## Poisson's ratio, elastic constant C44, Debye temperature and formation energy computed for crystals of three elements

MACE 0.3.16 was used to calculate Poisson's ratio, elastic constant C44, Debye temperature and formation energy at the MACE-MPA-0 level for 11 crystals of three elements, and the table reports the values obtained.

| crystal | structure | Poisson's ratio | C44 (GPa) | elastic Debye temperature (K) | formation energy (eV/atom) |
|---|---|---|---|---|---|
| MnFeCo | I4mm | 0.21 | 126.6 | 412.5 | 0.024 |
| CaZrSb2 | R-3m | 0.24 | 43.2 | 259.6 | -0.807 |
| TiVN | P4/nmm | 0.26 | 105.9 | 681.1 | -1.207 |
| Lu2Ti2O7 | Fd-3m | 0.28 | 88.1 | 543.2 | -3.509 |
| NbMo2N3 | P-3m1 | 0.29 | 165.3 | 697.4 | -0.565 |
| CrAl2B6 | R-3m | 0.33 | 66.5 | 882.4 | -0.137 |
| Zr2RuC | P6_3/mmc | 0.33 | 37.1 | 360.7 | -0.508 |
| Hg3Te2S | I-4m2 | 0.33 | 20.6 | 146.3 | -0.153 |
| NiCu3Ru2 | P-3m1 | 0.33 | 63.0 | 381.6 | 0.164 |
| MgZn2O3 | P6_3mc | 0.35 | 38.8 | 441.5 | -1.970 |
| LiMgPt4 | P-6 | 0.35 | 32.0 | 250.4 | -0.525 |

On the whole, elastic constant C44 decreases as Poisson's ratio increases. Entries with a higher Poisson's ratio mostly show a lower elastic constant C44. Compare NbMo2N3 (Poisson's ratio 0.29, elastic constant C44 165.3 GPa) with CaZrSb2 (Poisson's ratio 0.24, elastic constant C44 43.2 GPa). Here the crystal with the higher Poisson's ratio has the higher elastic constant C44.